# Crystals that contain barium: effective hole mass, band gap and effective electron mass

Calculated effective hole mass, band gap and effective electron mass for 8 crystals that contain barium follow. Method: LDA (VWN), program: FLEUR. All structures were relaxed with PBEsol before these calculations. The mean atomic mass column comes from the chemical formula, not from the calculations.

```
crystal,structure,mean atomic mass (u),hole mass (mₑ),band gap (eV),electron mass (mₑ)
BaF2,fluorite,58,3.466,6.585,0.478
BaO2,I4/mmm,56,2.632,2.051,0.560
BaHfAl2O6,P4/mmm,47,2.172,2.036,0.526
Ba2ZrPbO6,P4/mmm,67,0.867,0.550,0.206
BaCuSF,P4/nmm,63,0.849,1.460,0.488
BaAgSF,P4/nmm,74,0.738,1.377,0.340
BaMg2Sb2,P-3m1,86,0.221,0.828,0.316
BaLiAs,P-6m2,73,0.134,0.495,0.118
```

A larger effective hole mass generally goes with a larger band gap, though not in every case. Ba2ZrPbO6 and BaAgSF break the pattern. Effective hole mass: 0.867 mₑ for Ba2ZrPbO6, 0.738 mₑ for BaAgSF. Band gap: 0.550 eV for Ba2ZrPbO6, 1.377 eV for BaAgSF, so the band gap of Ba2ZrPbO6 is smaller. At the top of the effective hole mass range is BaF2 with 3.466 mₑ. At the bottom is BaLiAs with 0.134 mₑ.